# Survey of films that contain titanium: mean nearest-neighbour distance, maximum atomic spin moment, work function and surface energy

Below are 11 films that contain titanium with their mean nearest-neighbour distance, maximum atomic spin moment, work function and surface energy. Every value comes from a PBEsol calculation in the unnamed plane-wave code.

| crystal | crystal structure | film | mean nearest-neighbour distance (Å) | max. spin moment of an atom (μB) | work function (eV) | surface energy (J/m²) |
|---|---|---|---|---|---|---|
| TiVO4(010) | Pc | 4.6 Å | 1.79 | 0.64 | 5.170 | 0.81 |
| TiCrCN(11-20) | R3m | 5.9 Å | 1.88 | 0.00 | 4.055 | 2.71 |
| Ti3O5(001) | Cmcm | 14.9 Å | 1.90 | 0.00 | 3.191 | 1.11 |
| Ti3Cr2N5(100) | C2/m | 8.5 Å | 1.93 | 1.66 | 3.667 | 2.69 |
| Ti2CrN3(001) | Immm | 13.1 Å | 2.03 | 1.82 | 3.449 | 2.80 |
| TiCr2S4(001) | C2/m | 15.8 Å | 2.33 | 2.40 | 4.800 | 0.40 |
| TiCo3(111) | Cu3Au type | 8.2 Å | 2.45 | 1.30 | 4.927 | 2.63 |
| TiMnRhGe(110) | F-43m | 8.4 Å | 2.50 | 2.74 | 4.451 | 2.18 |
| Ba2TiMnSe6(10-10) | P-3m1 | 18.0 Å | 2.64 | 2.69 | 4.073 | 0.27 |
| TiAu(110) | Pmma | 3.6 Å | 2.66 | 1.11 | 4.012 | 1.85 |
| TiCrSb2(10-10) | P-3m1 | 10.5 Å | 2.70 | 2.79 | 4.778 | 1.26 |

There is a tendency for the mean nearest-neighbour distance to be larger in crystals whose maximum atomic spin moment is larger. Compare TiCr2S4(001) with TiAu(110): a larger maximum atomic spin moment for TiCr2S4(001) (2.40 μB against 1.11 μB) comes with a smaller mean nearest-neighbour distance (2.33 Å against 2.66 Å).